Calculated values of band gap and mean nearest-neighbour distance are reported here for 10 films with (10-10) faces that contain lead. All calculations used r2SCAN as implemented in VASP.

```json
[
  {"crystal": "Pb(10-10)", "crystal structure": "hcp", "film": "9.0 Å", "band gap (eV)": 0.00, "mean nearest-neighbour distance (Å)": 3.3677},
  {"crystal": "CaCdPb(10-10)", "crystal structure": "P-62m", "film": "20.0 Å", "band gap (eV)": 0.00, "mean nearest-neighbour distance (Å)": 3.0879},
  {"crystal": "Pb6Te5Se(10-10)", "crystal structure": "P-3m1", "film": "11.7 Å", "band gap (eV)": 0.72, "mean nearest-neighbour distance (Å)": 3.0526},
  {"crystal": "Mg2Pb(10-10)", "crystal structure": "CdI2 type", "film": "8.8 Å", "band gap (eV)": 0.00, "mean nearest-neighbour distance (Å)": 3.0262},
  {"crystal": "RhPb(10-10)", "crystal structure": "P6/mmm", "film": "11.4 Å", "band gap (eV)": 0.00, "mean nearest-neighbour distance (Å)": 2.7467},
  {"crystal": "CdPbSe2(10-10)", "crystal structure": "P6_3mc", "film": "7.3 Å", "band gap (eV)": 1.80, "mean nearest-neighbour distance (Å)": 2.6997},
  {"crystal": "CdPbSeS(10-10)", "crystal structure": "P6_3mc", "film": "7.1 Å", "band gap (eV)": 1.97, "mean nearest-neighbour distance (Å)": 2.6396},
  {"crystal": "MgPb3S4(10-10)", "crystal structure": "R-3m", "film": "5.8 Å", "band gap (eV)": 0.49, "mean nearest-neighbour distance (Å)": 2.5854},
  {"crystal": "ZnPbSeS(10-10)", "crystal structure": "P6_3mc", "film": "6.8 Å", "band gap (eV)": 2.30, "mean nearest-neighbour distance (Å)": 2.4935},
  {"crystal": "LiGaPb2O6(10-10)", "crystal structure": "P-31m", "film": "9.3 Å", "band gap (eV)": 0.85, "mean nearest-neighbour distance (Å)": 1.9340}
]
```

The data show a tendency for mean nearest-neighbour distance to decrease as band gap increases: entries with a larger band gap mostly have a smaller mean nearest-neighbour distance. The tendency does not hold for Pb6Te5Se(10-10) compared with RhPb(10-10). With band gap values of 0.72 eV and 0.00 eV, their mean nearest-neighbour distances are 3.0526 Å and 2.7467 Å, so the mean nearest-neighbour distance of Pb6Te5Se(10-10) is larger. Pb(10-10) has the largest mean nearest-neighbour distance, at 3.3677 Å. LiGaPb2O6(10-10) has the smallest, at 1.9340 Å.